**Calculated formation energy, maximum atomic spin moment and density for crystals that contain copper**

I ran PBE calculations in Quantum ESPRESSO for 15 crystals that contain copper, and the table gives their formation energy, maximum atomic spin moment and density.

| crystal | structure | formation energy (eV/atom) | max. spin moment of an atom (μB) | density (g/cm³) |
|---|---|---|---|---|
| ZnCuO2 | Ima2 | -0.8605 | 0.32 | 5.561 |
| Ni2CuO4 | spinel | -0.7639 | 0.36 | 5.900 |
| ZnCd2CuO4 | P3m1 | -0.8730 | 0.40 | 6.026 |
| MgCuO2 | Cm | -1.4567 | 0.60 | 4.127 |
| CsLiCuF4 | P4/mmm | -2.1751 | 0.72 | 3.968 |
| NiCu2Ru | P4/mmm | 0.2868 | 0.77 | 9.664 |
| CoCu6Ag | P4/mmm | 0.1336 | 1.39 | 9.076 |
| NiCuF4 | Cmmm | -1.5602 | 1.62 | 4.688 |
| Co3Cu | P-6m2 | 0.0740 | 1.72 | 8.967 |
| CoNi2Cu | Cmmm | 0.0628 | 1.82 | 8.951 |
| Mn3Cu3Sn2 | P-6m2 | 0.1166 | 2.66 | 8.386 |
| Cr4AlCuS8 | F-43m | -0.7773 | 2.69 | 3.731 |
| Cr2CuSe4 | spinel | -0.4831 | 2.72 | 5.713 |
| Mn2In8CuAu | P422 | 0.0225 | 3.34 | 8.355 |
| MnCu3Sb2 | P4mm | 0.0637 | 3.64 | 7.913 |

Crystals with a higher density mostly have a higher formation energy as well. Against this trend, NiCuF4 has a formation energy of -1.5602 eV/atom, which is lower than the -0.7773 eV/atom of Cr4AlCuS8, although its density of 4.688 g/cm³ is higher than the 3.731 g/cm³ of Cr4AlCuS8.

Another exception concerns ZnCd2CuO4 and Cr2CuSe4: ZnCd2CuO4 has the higher density (6.026 g/cm³ against 5.713 g/cm³), yet its formation energy of -0.8730 eV/atom is lower than the -0.4831 eV/atom of Cr2CuSe4. The highest density in the table belongs to NiCu2Ru (9.664 g/cm³), the lowest to Cr4AlCuS8 (3.731 g/cm³). The 3 crystals that contain cobalt have a mean density of 8.998 g/cm³, the others a mean of 6.169 g/cm³.